We ran PET-OMat-S+D3(BJ) calculations in UPET 0.3.1 for 8 crystals of space group Pc. The table shows the resulting shear modulus, bulk modulus and lattice parameter a.

| crystal | shear modulus (GPa) | bulk modulus (GPa) | a (Å) |
|---|---|---|---|
| YInTe2Cl2 | 7.8 | 15.3 | 7.34 |
| GeSeS | 17.2 | 23.0 | 6.23 |
| Sn2Se3S | 19.3 | 37.7 | 5.99 |
| NaIn2AgSe4 | 8.2 | 38.9 | 7.28 |
| Ga2Cu2SeS3 | 33.0 | 80.5 | 6.52 |
| Mg2GeSnN4 | 68.5 | 135.5 | 5.66 |
| Mg2SiSnN4 | 68.1 | 141.9 | 5.48 |
| Zn2GeSnN4 | 79.6 | 154.0 | 5.36 |

- Crystals with a larger lattice parameter a tend to have a lower shear modulus.
- The trend is not strict. For Ga2Cu2SeS3 the lattice parameter a is 6.52 Å, for GeSeS it is 6.23 Å. So Ga2Cu2SeS3 has the larger lattice parameter a. But the shear modulus of Ga2Cu2SeS3 (33.0 GPa) is higher than that of GeSeS (17.2 GPa).
- The mean lattice parameter a is 5.62 Å for the 4 crystals that contain tin. It is 6.84 Å for the remaining crystals.
- The lattice parameter a is largest for YInTe2Cl2 (7.34 Å) and smallest for Zn2GeSnN4 (5.36 Å).